The table lists the net spin moments per atom of 7 crystals that contain zinc, calculated with PW91 in VASP. Before these calculations, all structures had been relaxed with PBE. No calculation is needed for the mean atomic mass, which follows from the formula. The calculations do not settle which of these crystals can actually be made. Some of them exist only on paper.

| crystal | mean atomic mass (u) | net moment per atom (μB) |
|---|---|---|
| ZnFeNiAu (Pmm2) | 94.2 | 0.792 |
| ZnCdFeNi (Pmm2) | 73.1 | 0.723 |
| ZnFeNiAg (Pmm2) | 71.9 | 0.777 |
| Cs2ZnMoF6 (Fm-3m) | 54.1 | 0.200 |
| ZnCd2CuO4 (P3m1) | 52.2 | 0.074 |
| MgZnFeNi (Pmm2) | 51.1 | 0.706 |
| TiMnZnO4 (Imma) | 33.2 | 0.700 |

The largest net spin moment per atom in the table belongs to ZnFeNiAu, at 0.792 μB, and the smallest to ZnCd2CuO4, at 0.074 μB. A higher mean atomic mass is, as a rule, accompanied by a larger net spin moment per atom. Cs2ZnMoF6 departs from this pattern relative to MgZnFeNi. Its mean atomic mass is higher, 54.1 u against 51.1 u, while its net spin moment per atom is smaller, 0.200 μB against 0.706 μB. The mean net spin moment per atom is 0.750 μB for the 4 crystals that contain nickel and 0.325 μB for the others.